**Results for lithium interstitials: maximum shift of a host atom and defect formation energy**

Here you'll find 18 lithium interstitials. For each, the maximum shift of a host atom and defect formation energy were calculated with MACE-MPA-0+D3(BJ) in MACE.

```
crystal     crystal structure                                                                      defect  max. shift of a host atom (Å)  defect formation energy (eV)
MgCl2               CdI2 type   Li interstitial, +1% biaxial strain in the (0001) plane, cell of 28 atoms                           0.22                          −1.1
W2Mo2Se7S                  Cm                                           Li interstitial, cell of 25 atoms                           0.12                          −1.3
FeSi                    P2_13                                           Li interstitial, cell of 33 atoms                           0.33                           3.2
MgH2                     Pbcn                                           Li interstitial, cell of 25 atoms                           0.26                           0.1
Al2GaInP4               P-42m                                           Li interstitial, cell of 33 atoms                           0.10                          −0.2
GeO2                 P4_2/mnm                                           Li interstitial, cell of 25 atoms                           0.17                          −0.8
TiO2                 P4_2/mnm  Li interstitial, −1.2% biaxial strain in the (001) plane, cell of 25 atoms                           0.24                          −1.4
Zn3CdO4                  P3m1                                           Li interstitial, cell of 33 atoms                           0.14                          −1.1
Si4SnC5                  P3m1                                           Li interstitial, cell of 31 atoms                           0.07                           1.1
MgO                  wurtzite                                           Li interstitial, cell of 49 atoms                           0.22                           0.0
LiH                      R-3m  Li interstitial, −2.4% biaxial strain in the (111) plane, cell of 55 atoms                           0.40                           2.8
Li3BrO                  Pm-3m                                           Li interstitial, cell of 41 atoms                           0.94                           0.3
MoSe2                P6_3/mmc                                           Li interstitial, cell of 25 atoms                           1.04                          −1.3
KNaBr2F8                 I422                                           Li interstitial, cell of 25 atoms                           1.10                          −3.1
Al2Se2BrCl               Pmm2  Li interstitial, −1.2% biaxial strain in the (001) plane, cell of 25 atoms                           0.09                          −1.8
Ga7InSe8                 P3m1                                           Li interstitial, cell of 49 atoms                           0.13                          −1.4
Ta2Br5Cl3                  Cm                                           Li interstitial, cell of 31 atoms                           0.06                          −2.0
ZrHf3O8                 I-42m                                           Li interstitial, cell of 25 atoms                           0.14                           0.5
```

At 1.10 Å, the maximum shift of a host atom of the Li interstitial in KNaBr2F8 is the largest maximum shift of a host atom here. The smallest maximum shift of a host atom is that of the Li interstitial in Ta2Br5Cl3, at 0.06 Å. In this table, the maximum shift of a host atom and the defect formation energy don't seem to be related in any clear way. Each defect is neutral, and its energy assumes atoms are exchanged with the pure elements.